# Calculated minimum direct gaps across crystals that contain selenium

Using PBE in FLEUR, we calculated the minimum direct gaps of 8 crystals that contain selenium, and the results are listed below. The column for mean atomic mass is taken from the formula of each crystal, not from the calculations.

| crystal | minimum direct gap (eV) | mean atomic mass (u) |
|---|---|---|
| Pb3TeSeS (Imm2) | 0.4 | 143.37 |
| CdPb3Se4 (R-3m) | 0.5 | 131.24 |
| LiInTeSe (P3m1) | 0.5 | 82.08 |
| Pb3Te2Se (P-3m1) | 0.7 | 159.30 |
| NaNbSe2 (P6_3/mmc) | 1.2 | 68.46 |
| NaBiSe2 (R-3m) | 1.3 | 97.48 |
| ZnGa2Se4 (I-4) | 1.4 | 74.39 |
| Na2Se (antifluorite) | 2.0 | 41.65 |

Of all entries, Na2Se has the largest minimum direct gap at 2.0 eV, and Pb3TeSeS has the smallest minimum direct gap at 0.4 eV. A larger minimum direct gap mostly comes with a lower mean atomic mass in this table, though not in every case. Exceptions exist. For Pb3Te2Se, the minimum direct gap is 0.7 eV and the mean atomic mass 159.30 u, for CdPb3Se4 they are 0.5 eV and 131.24 u, so the minimum direct gap of Pb3Te2Se is larger while its mean atomic mass is higher.